This entry collects 10 crystals of two elements. For each one I list the minimum direct gap and effective electron mass, calculated in VASP 6.6.1 at the rev-vdW-DF2 level. The crystal structures had been relaxed with r2SCAN before these calculations.

| crystal | structure | minimum direct gap (eV) | electron mass (mₑ) |
|---|---|---|---|
| PbS | rock salt | 0.4 | 0.148 |
| SnO2 | P6_222 | 2.0 | 0.346 |
| AcI3 | P6_3/m | 2.8 | 0.738 |
| GeO2 | P6_222 | 3.4 | 0.388 |
| PbCl2 | Pnma | 3.9 | 0.944 |
| AcBr3 | P6_3/m | 4.1 | 0.812 |
| HfO2 | Pca2_1 | 4.6 | 1.824 |
| AcCl3 | P6_3/m | 5.1 | 0.900 |
| SiO2 | P6_222 | 5.7 | 0.528 |
| CO2 | P6_222 | 6.5 | 1.206 |

HfO2 has the largest effective electron mass in the table (1.824 mₑ), and PbS has the smallest effective electron mass (0.148 mₑ). Where the effective electron mass is larger, the minimum direct gap is usually larger too. The rule is not strict.

Compare PbCl2 and SiO2. The effective electron mass of PbCl2 is larger (0.944 mₑ against 0.528 mₑ), and still its minimum direct gap is smaller (3.9 eV against 5.7 eV). Down the group (AcCl3 0.900 mₑ, AcBr3 0.812 mₑ, AcI3 0.738 mₑ) the effective electron mass drops steadily, with no step going the other way.